Unnamed-code calculations at the LDA level gave the bulk modulus and cohesive energy of the 9 crystals that contain oxygen listed here.

```
crystal    structure  bulk modulus (GPa)  cohesive energy (eV/atom)
HfSiO4      I4_1/amd                 244                        8.2
BaTaO3         Pm-3m                 211                        7.9
NaNbO3         Pm-3m                 206                        7.0
InGaZnO4         R3m                 188                        5.3
ScAlMgO4         R3m                 186                        7.2
TiOF2       P4_2/mmc                 157                        6.8
MgO2H2         P-3m1                  69                        4.9
TeO2      P2_12_12_1                  30                        4.9
NiO2            R-3m                  27                        5.5
```

The highest bulk modulus belongs to HfSiO4, the lowest to NiO2. Cohesive energy and bulk modulus mostly rise together here.

One exception: TiOF2 has a higher cohesive energy than InGaZnO4 (6.8 eV/atom against 5.3 eV/atom), while its bulk modulus is lower (157 GPa against 188 GPa). Another pair runs against the tendency: NiO2 has the higher cohesive energy (5.5 eV/atom, against 4.9 eV/atom for MgO2H2) but the lower bulk modulus (27 GPa, against 69 GPa).